Crystals that contain copper: linear thermal expansion coefficient at 300 K, Drude plasma energy and bulk modulus

For 8 crystals that contain copper we calculated the linear thermal expansion coefficient at 300 K, Drude plasma energy and bulk modulus with PBEsol in VASP 6.6.1, and the table collects those values.

| crystal | structure | linear thermal expansion at 300 K (×10⁻⁶/K) | Drude plasma energy (eV) | bulk modulus (GPa) |
|---|---|---|---|---|
| CuRh3 | Cu3Au type | 9.36 | 6.26 | 255.41 |
| Cu3Pt | Cu3Au type | 11.29 | 6.65 | 196.88 |
| TiAlCu | I4mm | 11.43 | 3.78 | 132.79 |
| AlCu3 | Cu3Au type | 14.56 | 8.92 | 149.96 |
| LuInCu2 | Heusler | 15.49 | 5.28 | 104.25 |
| Al2Cu | Cmcm | 20.19 | 9.86 | 105.99 |
| Al3Cu | Cu3Au type | 21.09 | 10.55 | 100.07 |
| TlCu2S2 | I4/mmm | 27.75 | 3.10 | 50.79 |

So here the Drude plasma energy doesn't follow the bulk modulus in any obvious way. Take the 4 crystals that contain aluminium. Their mean Drude plasma energy is 8.28 eV. For the remaining crystals it's 5.32 eV. Compare LuInCu2 and Al2Cu. Their bulk modulus is nearly the same, 104.25 GPa and 105.99 GPa, but their Drude plasma energy differs clearly, 5.28 eV against 9.86 eV. Among these crystals, Al3Cu has the highest Drude plasma energy, 10.55 eV, while TlCu2S2 has the lowest, 3.10 eV.